Using SevenNet at the SevenNet-l3i5+D3(BJ) level, we obtain the mean nearest-neighbour distance and surface energy of 20 films that contain oxygen, listed in the table.

| crystal | crystal structure | film | mean nearest-neighbour distance (Å) | surface energy (J/m²) |
|---|---|---|---|---|
| Al2O3(0001) | R-3c | 6.5 Å | 1.7837 | 1.9 |
| TiO2(001) | I4_1/amd | 7.2 Å | 1.9465 | 1.3 |
| ZnP2O6(001) | C2/c | 4.7 Å | 1.5684 | 1.0 |
| YClO(100) | P4/nmm | 9.8 Å | 2.4375 | 0.9 |
| Mg4NiO5(100) | C2/m | 8.6 Å | 1.9848 | 3.4 |
| Y2O3(0001) | R-3c | 14.9 Å | 2.1995 | 1.6 |
| InGaZnO4(11-20) | R3m | 5.0 Å | 1.9532 | 1.3 |
| SiO2(0001) | P3_121 | 7.3 Å | 1.5896 | 2.4 |
| GeO2(110) | rutile | 12.7 Å | 1.8600 | 1.2 |
| LaTaSiGeO8(100) | I-4m2 | 6.9 Å | 1.7870 | 0.8 |
| Hf2N2O(101) | I4/mmm | 7.4 Å | 1.9993 | 1.1 |
| ScInO3(0001) | R-3 | 4.8 Å | 2.0297 | 1.4 |
| ZrTiO4(100) | C2 | 7.3 Å | 1.8925 | 1.1 |
| LaYO3(11-20) | P3m1 | 7.6 Å | 2.2263 | 1.3 |
| KSbO3(10-11) | R-3 | 13.6 Å | 2.1077 | 0.9 |
| YAlO3(11-20) | R-3c | 5.3 Å | 1.9212 | 1.5 |
| Sr3SiO(100) | Pnma | 7.1 Å | 2.6163 | 0.6 |
| ZrHfO4(100) | P2_1 | 5.0 Å | 2.0103 | 1.7 |
| MgZn2O3(010) | Imm2 | 14.7 Å | 1.9532 | 1.2 |
| GaInO3(0001) | R-3 | 9.4 Å | 1.9982 | 1.3 |

The surface energy spans from 0.6 J/m² for Sr3SiO(100) to 3.4 J/m² for Mg4NiO5(100). For these crystals, knowing the mean nearest-neighbour distance tells us little about the surface energy. ZnP2O6(001) and SiO2(0001) have nearly the same mean nearest-neighbour distance (1.5684 Å and 1.5896 Å), but clearly different values of the surface energy (1.0 J/m² and 2.4 J/m²).